Crystals that contain nickel: net spin moment per atom and formation energy

The net spin moment per atom and formation energy tabulated here were calculated for 6 crystals that contain nickel. The calculations used PBE+D3(BJ) and were run in GPAW 26.7.0. The mean atomic mass listed here requires no calculation beyond averaging the atomic masses in the formula.

| crystal | structure | net moment per atom (μB) | formation energy (eV/atom) | mean atomic mass (u) |
|---|---|---|---|---|
| NiRuCl6 | C2 | 0.0 | -0.680 | 47 |
| NiIrCl6 | C2 | 0.1 | -0.642 | 58 |
| NiBr2 | R-3m | 0.7 | -0.587 | 73 |
| VNiS4 | P-6m2 | 0.1 | -0.581 | 40 |
| Ni3CuI8 | C2/m | 0.4 | -0.403 | 105 |
| Co3Ni2Si3Ge2 | Cmmm | 0.2 | -0.362 | 52 |

The mean atomic mass and the net spin moment per atom broadly rise together: entries whose mean atomic mass is higher mostly have a net spin moment per atom that is larger too. NiRuCl6 and VNiS4 illustrate an exception: the mean atomic mass of NiRuCl6 (47 u) is higher than that of VNiS4 (40 u), but the net spin moment per atom of NiRuCl6 (0.0 μB) is smaller than that of VNiS4 (0.1 μB). At 0.7 μB, the net spin moment per atom of NiBr2 exceeds that of every other entry, and at 0.0 μB, the net spin moment per atom of NiRuCl6 is below all the rest.